Surface energy, electron affinity and ionisation energy for a set of films that contain selenium

The table lists 12 films that contain selenium with their surface energy, electron affinity and ionisation energy. We calculate all values with PBEsol in VASP 6.6.1.

| crystal | crystal structure | film | surface energy (J/m²) | electron affinity (eV) | ionisation energy (eV) |
|---|---|---|---|---|---|
| Hg5Te2Se2S(11-20) | R3m | 6.6 Å | 0.19 | 4.439 | 5.16 |
| Cd3Hg2Se5(100) | I-4m2 | 4.3 Å | 0.23 | 4.056 | 5.56 |
| Te8Se(100) | C2 | 7.4 Å | 0.20 | 4.088 | 4.85 |
| Ti2SeS(100) | Imm2 | 6.6 Å | 1.62 | 3.856 | 3.89 |
| Hg5Se2S3(11-20) | R3m | 6.4 Å | 0.22 | 4.557 | 5.62 |
| Zr4HfSe10(10-11) | R-3m | 8.5 Å | 0.16 | 5.455 | 5.53 |
| GeSe(11-20) | R3m | 15.7 Å | 0.35 | 4.285 | 4.76 |
| Bi2Sb2Te5Se(010) | Cm | 4.3 Å | 0.28 | 3.614 | 4.80 |
| LiAsSe2(010) | Cc | 5.4 Å | 0.16 | 4.398 | 5.32 |
| PdSe2(110) | Pa-3 | 4.5 Å | 0.50 | 5.004 | 5.07 |
| GaInTl2Se4(110) | P2/m | 10.2 Å | 0.26 | 4.837 | 4.87 |
| Pb5TeSe4(11-20) | R-3m | 8.7 Å | 0.35 | 3.821 | 4.76 |

Crystals with a higher surface energy mostly have a lower ionisation energy. An exception is Cd3Hg2Se5(100) against Hg5Te2Se2S(11-20). Its surface energy is higher (0.23 J/m² against 0.19 J/m²), yet its ionisation energy is higher (5.56 eV against 5.16 eV). The ionisation energy of Hg5Se2S3(11-20) is 5.62 eV. This is the highest value here. The lowest value belongs to Ti2SeS(100), at 3.89 eV. Group the crystals. Those that contain mercury (3 of them) average 5.45 eV in ionisation energy. The remaining ones average 4.87 eV.